## Computed mean nearest-neighbour distance, density and formation energy in crystals that contain chlorine

For 14 crystals that contain chlorine I calculated the mean nearest-neighbour distance, density and formation energy with PBE, using VASP 6.6.1, and the following table sets out the results. Unlike the other values, the mean atomic mass follows from the chemical formula and not from the calculations.

| crystal | structure | mean atomic mass (u) | mean nearest-neighbour distance (Å) | density (g/cm³) | formation energy (eV/atom) |
|---|---|---|---|---|---|
| Cs2Sr2Br3Cl3 | P-4m2 | 78.71 | 3.16 | 3.2 | −2.2045 |
| Sn8Sb4BrCl3 | R-3m | 101.44 | 3.10 | 5.4 | −0.3043 |
| Rb4PbCl6 | R-3c | 69.25 | 3.09 | 3.2 | −1.7771 |
| Cs2Ca2Br3Cl3 | P-3m1 | 69.20 | 3.03 | 3.1 | −2.1662 |
| CsTlCl3 | cubic perovskite | 88.73 | 3.03 | 4.2 | −1.3239 |
| Sr2Pb2BiAs2Cl3 | Cm | 105.48 | 2.90 | 5.6 | −1.0746 |
| LiHgCl3 | cubic perovskite | 62.78 | 2.87 | 3.5 | −0.7695 |
| CaSbCl | Fmmm | 65.76 | 2.84 | 3.9 | −1.2841 |
| GeSnPb2Cl8 | Pm | 74.11 | 2.70 | 4.1 | −1.0371 |
| Ca4Cd4As3PCl4 | P-6m2 | 62.97 | 2.69 | 3.6 | −1.0747 |
| CaMgAsCl | Pmm2 | 43.69 | 2.66 | 2.9 | −1.2490 |
| La3LuCl4O4 | I4mm | 66.46 | 2.57 | 5.8 | −3.1223 |
| Na6BrClO2 | P4/mmm | 28.53 | 2.47 | 2.5 | −1.4417 |
| Sr2SiN2Cl2 | C2/m | 43.18 | 2.28 | 3.1 | −1.3844 |

Of the crystals in the table, Cs2Sr2Br3Cl3 has the largest mean nearest-neighbour distance (3.16 Å) and Sr2SiN2Cl2 the smallest (2.28 Å). On the whole, crystals with a higher mean atomic mass also have a larger mean nearest-neighbour distance, though the rule is not strict. Compare Sr2Pb2BiAs2Cl3 and Cs2Sr2Br3Cl3. The mean atomic mass is 105.48 u for Sr2Pb2BiAs2Cl3 and 78.71 u for Cs2Sr2Br3Cl3, the mean nearest-neighbour distance 2.90 Å and 3.16 Å. Here the crystal with the higher mean atomic mass has the smaller mean nearest-neighbour distance, contrary to the trend.